The c-axis Drude plasma energy and lattice parameter a shown here were calculated for 6 crystals of space group I4/mmm that contain carbon with VASP 6.6.1 at the r2SCAN level.

```
crystal   c-axis Drude plasma energy (eV)  a (Å)
ZrNb2CN2                            3.900   3.19
YC2                                 8.049   3.68
LaC2                                6.593   3.95
Sc2GaC2                             4.049   3.35
Nb2VCN2                             1.815   3.06
Sc2BC2                              5.205   3.34
```

No crystal in the table exceeds the c-axis Drude plasma energy of YC2, 8.049 eV, and none falls below that of Nb2VCN2, 1.815 eV. A higher c-axis Drude plasma energy tends to come with a larger lattice parameter a. YC2 and LaC2 go against this. YC2 has the higher c-axis Drude plasma energy (8.049 eV against 6.593 eV), yet its lattice parameter a, 3.68 Å, is smaller than that of LaC2, 3.95 Å.